## Films that contain silicon: calculated mean nearest-neighbour distance, electron affinity, surface energy and band gap

Listed below are 10 films that contain silicon together with their mean nearest-neighbour distance, electron affinity, surface energy and band gap. These values were obtained from calculations with PBE performed in the unnamed plane-wave code.

```
crystal           crystal structure    film  mean nearest-neighbour distance (Å)  electron affinity (eV)  surface energy (J/m²)  band gap (eV)
SiGeO4(100)                    Cmmm   6.1 Å                                1.755                   5.065                    0.7            3.1
SiO2(001)                    rutile  12.1 Å                                1.733                   4.259                    2.6            2.4
ZnSiO3(100)                    C2/m  10.0 Å                                1.794                   4.928                    1.4            1.6
MgSiP2(110)                   I-42d   4.1 Å                                2.241                   4.224                    0.7            1.4
SnSiO4(010)                    Cmmm   9.8 Å                                1.863                   5.732                    1.1            1.2
SiGeSnN4(010)                P2_1/m   6.3 Å                                1.773                   5.274                    1.7            0.6
Mg4SiGe(101)                 P4/mmm   7.2 Å                                2.719                   2.785                    0.6            0.6
Si2GeSnC2(11-20)               P3m1   3.5 Å                                1.932                   4.057                    0.6            0.6
SiSnC2(11-20)                P6_3mc   8.4 Å                                1.921                   4.300                    1.6            0.4
K2SiPbTe4(010)                 C2/m   6.3 Å                                2.899                   3.345                    0.1            0.2
```

- Among these crystals, Mg4SiGe(101) had the smallest electron affinity (2.785 eV) and SnSiO4(010) the largest (5.732 eV).
- The electron affinity and the mean nearest-neighbour distance tended to move in opposite directions: where the electron affinity was larger, the mean nearest-neighbour distance was usually smaller.
- A comparison of SnSiO4(010) and SiO2(001) gave a contrary result: SnSiO4(010) had a larger electron affinity (5.732 eV, against 4.259 eV for SiO2(001)), but its mean nearest-neighbour distance was larger (1.863 Å, against 1.733 Å).
- The electron affinity was almost equal for SiO2(001) (4.259 eV) and MgSiP2(110) (4.224 eV), whereas the mean nearest-neighbour distance was 1.733 Å for the former and 2.241 Å for the latter.